## Calculated density of states near the Fermi level and substitution energy of phosphorus-doped crystals

The table below lists the density of states near the Fermi level and substitution energy of 19 phosphorus-doped crystals, all calculated with r2SCAN in the unnamed plane-wave code.

```
crystal     crystal structure                     defect  DOS within 0.4 eV of the Fermi level (states/eV per atom)  substitution energy (eV)
RuO3                   P6_322  P-doped, cell of 24 atoms                                                        0.5                      -3.0
ZrAs                 P6_3/mmc  P-doped, cell of 32 atoms                                                        0.3                      -0.7
Si3GeSn2C4               P3m1  P-doped, cell of 40 atoms                                                        0.1                      -0.5
MoSi5C6                    Cm  P-doped, cell of 36 atoms                                                        0.1                      -0.3
Si9C                    I-4m2  P-doped, cell of 50 atoms                                                        0.1                       0.1
Nb3Se4                 P6_3/m  P-doped, cell of 42 atoms                                                        0.4                       0.1
Ti5Se4                   I4/m  P-doped, cell of 27 atoms                                                        0.8                       0.3
YC2                    I4/mmm  P-doped, cell of 24 atoms                                                        0.2                       0.7
ThGeTe                 I4/mmm  P-doped, cell of 30 atoms                                                        0.2                       0.8
Ti3Se4                 P6_3/m  P-doped, cell of 28 atoms                                                        0.6                       0.9
ThB2C                    R-3m  P-doped, cell of 24 atoms                                                        0.3                       0.9
MoSi3C4                    Cm  P-doped, cell of 32 atoms                                                        0.2                       1.2
Nb4VSe8              P6_3/mmc  P-doped, cell of 26 atoms                                                        0.3                       1.3
Ti3SiC2              P6_3/mmc  P-doped, cell of 48 atoms                                                        0.3                       1.4
Zr2TaSiC4                P3m1  P-doped, cell of 32 atoms                                                        0.3                       1.5
MoN                  P6_3/mmc  P-doped, cell of 32 atoms                                                        0.4                       1.9
HfTi7N4                  Amm2  P-doped, cell of 24 atoms                                                        0.5                       2.5
Ta5NbN3                    Cm  P-doped, cell of 27 atoms                                                        0.4                       3.7
La2CuO4                I4/mmm  P-doped, cell of 35 atoms                                                        0.1                       6.9
```

Of all the crystals here, P-doped La2CuO4 has the highest substitution energy, at 6.9 eV, and P-doped RuO3 the lowest substitution energy, at -3.0 eV. Plotting the substitution energy against the density of states near the Fermi level for these crystals would give a scatter with no clear trend. If the table is split in two, the 3 crystals that contain nitrogen average 2.7 eV in substitution energy, while the remaining ones average 0.7 eV.

Each defect carries no charge, and its energy assumes that atoms are exchanged with the pure elements.